A table of crystals that contain vanadium with elastic constant C33, Poisson's ratio and entropy at 298 K

The elastic constant C33, Poisson's ratio and entropy at 298 K below are computed values. We got them with PET-OMAD-S in UPET, for 7 crystals that contain vanadium.

```
crystal          C33 (GPa)  Poisson's ratio  entropy at 298 K (J/(K·mol of atoms))
V2Al (I4/mmm)       216.15           0.3139                                   25.1
V2Sn (I4/mmm)       252.30           0.3033                                   29.6
VSe (WC type)       328.89           0.2370                                   26.1
Ti2VC3 (I4/mmm)     543.72           0.2369                                   14.1
TaV2N3 (R32)        773.81           0.2104                                   13.8
VP (NiAs type)      383.08           0.2090                                   19.2
VN (WC type)        818.23           0.1749                                   10.9
```

Put the elastic constant C33 next to the Poisson's ratio. Mostly, when one goes up, the other goes down. The trend isn't perfect. Compare Ti2VC3 with VP. Elastic constant C33: 543.72 GPa and 383.08 GPa. Poisson's ratio: 0.2369 and 0.2090. So Ti2VC3 has the higher elastic constant C33, but its Poisson's ratio is higher. For the Poisson's ratio, the two ends are V2Al at 0.3139 and VN at 0.1749.